Crystals of space group F-43m: calculated density and band gap

Here we look at 9 crystals of space group F-43m. Their density and band gap, as listed below, are results of calculations with SCAN, performed in VASP 6.6.1.

```
crystal     density (g/cm³)  band gap (eV)
ZnGa4CdO8              6.36            2.6
ZrHfAl4                6.07            0.0
HfSiO4                 3.32            5.3
BaSrHfNbO6             7.17            0.0
BaSrHfGeO6             7.53            4.8
BaSrZrNbO6             5.95            0.0
BaSrHfPbO6             8.01            2.9
BaSrHfSnO6             7.42            4.8
Mg4TiSiO8              3.62            5.2
```

The density ranges from 3.32 g/cm³ for HfSiO4 to 8.01 g/cm³ for BaSrHfPbO6. If we compare density and band gap, no consistent pattern emerges in this set. Of the crystals in the table, 5 contain strontium. Their mean density is 7.22 g/cm³, whereas the remaining crystals have a mean of 4.84 g/cm³. The series BaSrHfGeO6 7.53 g/cm³, BaSrHfSnO6 7.42 g/cm³, BaSrHfPbO6 8.01 g/cm³ is instructive. Only one element changes, moving down a group of the periodic table, but the density does not change in one direction throughout.